# The bulk moduli of crystals of space group P6_3/mmc

The table below gives the bulk moduli of 9 crystals of space group P6_3/mmc, calculated with LDA in the unnamed plane-wave code. Unlike the other values, the mean atomic mass is fixed by the formula and was not calculated.

| crystal | mean atomic mass (u) | bulk modulus (GPa) |
|---|---|---|
| Sc2AlC | 32.2 | 96 |
| NbC | 52.5 | 329 |
| Nb2GaC | 66.9 | 201 |
| WN2 | 70.6 | 388 |
| CsCdBr3 | 97.0 | 20 |
| Ta2GaC | 110.9 | 222 |
| Ta2InC | 122.2 | 201 |
| Yb | 173.1 | 24 |
| WIr3 | 190.1 | 403 |

The bulk modulus ranges from 20 GPa for CsCdBr3 to 403 GPa for WIr3. No clear pattern links the mean atomic mass to the bulk modulus in these data.